The table below contains 8 point defects in crystals that contain silicon, together with their distance to the site's neighbours and change in volume per atom as calculated in UPET 0.3.1 with PET-OMat-S.

<table>
<tr><th>crystal</th><th>crystal structure</th><th>defect</th><th>mean distance to neighbours (Å)</th><th>change in volume (%)</th></tr>
<tr><td>MgSiO3</td><td>C2/m</td><td>25% Sb</td><td>2.4105</td><td>13.7</td></tr>
<tr><td>V2CoNiSi2</td><td>P-4m2</td><td>Nb-doped, cell of 24 atoms</td><td>2.6269</td><td>1.7</td></tr>
<tr><td>HfTiSiC</td><td>Pmc2_1</td><td>S-doped, cell of 32 atoms</td><td>2.4163</td><td>2.4</td></tr>
<tr><td>Si7Sn</td><td>P-4m2</td><td>P-doped, cell of 32 atoms</td><td>2.3784</td><td>-0.6</td></tr>
<tr><td>Ni3PtSi4</td><td>R3</td><td>25% Al</td><td>2.6634</td><td>0.8</td></tr>
<tr><td>MoSiC2</td><td>P6_3mc</td><td>25% Ta</td><td>2.0788</td><td>1.8</td></tr>
<tr><td>Si5Ge7</td><td>P3m1</td><td>Al-doped, cell of 36 atoms</td><td>2.4778</td><td>0.6</td></tr>
<tr><td>W4Si5Ge3</td><td>Amm2</td><td>Sn-doped, cell of 24 atoms</td><td>2.7730</td><td>2.1</td></tr>
</table>

In this set of crystals, the distance to the site's neighbours does not follow the change in volume per atom in any recognizable way. The distance to the site's neighbours is largest for Sn-doped W4Si5Ge3, at 2.7730 Å, and smallest for MoSiC2 with 25% Ta, at 2.0788 Å.